The following 10 crystals of space group Pmmn that contain nitrogen were calculated with PET-OMat-S in UPET 0.3.1, and the table gives their formation energy and lattice parameter a.

| crystal | formation energy (eV/atom) | a (Å) |
|---|---|---|
| ScGaN2 | -0.9749 | 3.1116 |
| ScZrN2 | -1.9335 | 3.2207 |
| HfTaN2 | -1.4486 | 3.0511 |
| ZrSiN2 | -0.8138 | 2.7935 |
| HfNbN2 | -1.4302 | 3.0647 |
| GaInN2 | -0.0174 | 3.5192 |
| ScInN2 | -0.8229 | 3.2744 |
| Sc4GaInN6 | -1.2313 | 3.2079 |
| ScTiN2 | -1.8726 | 3.0797 |
| ScAlN2 | -1.5363 | 3.0228 |

In this table the lattice parameter a is largest for GaInN2 and smallest for ZrSiN2, with values of 3.5192 Å and 2.7935 Å. The formation energy and the lattice parameter a show no consistent trend with respect to each other here. The mean lattice parameter a is 3.3338 Å over the 3 crystals that contain indium and 3.0492 Å over all other entries. Replacing one element by the next one down its group increases the lattice parameter a at every step: ScAlN2 3.0228 Å, ScGaN2 3.1116 Å, ScInN2 3.2744 Å.